Computed change in volume per atom and density of states near the Fermi level of antimony-doped crystals

For 13 antimony-doped crystals we compute the change in volume per atom and density of states near the Fermi level with PBEsol in the unnamed code. The table gives the values.

| crystal | crystal structure | defect | change in volume (%) | DOS within 0.4 eV of the Fermi level (states/eV per atom) |
|---|---|---|---|---|
| Sn4TeSe2S5 | Cm | Sb-doped, cell of 24 atoms | 1.542 | 0.2 |
| Pd5SnP | P4/mmm | Sb-doped, cell of 28 atoms | 0.238 | 0.4 |
| CoSn2 | I4/mcm | Sb-doped, cell of 24 atoms | 0.164 | 0.5 |
| NiPt5SiGe3 | Amm2 | Sb-doped, cell of 30 atoms | 1.687 | 0.4 |
| Ti5Sn3 | P6_3/mcm | Sb-doped, cell of 32 atoms | -0.086 | 0.9 |
| Mg4CdTe4Se | R-3m | Sb-doped, cell of 30 atoms | -0.127 | 0.2 |
| WSi2 | I4/mmm | Sb-doped, cell of 48 atoms | 2.338 | 0.3 |
| Ti6SiGe2 | P-62m | Sb-doped, cell of 54 atoms | 1.113 | 0.7 |
| NbCr2 | cubic Laves | Sb-doped, cell of 24 atoms | 2.577 | 1.0 |
| Ta2NbN3 | P3 | Sb-doped, cell of 36 atoms | 1.141 | 0.1 |
| Mn2Ge | P6_3/mmc | Sb-doped, cell of 36 atoms | 1.524 | 1.0 |
| Si6GeC5 | Cm | Sb-doped, cell of 48 atoms | 0.929 | 0.1 |
| Au6GeSn | Pmm2 | Sb-doped, cell of 32 atoms | 0.341 | 0.3 |

We find no clear connection between the density of states near the Fermi level and the change in volume per atom here.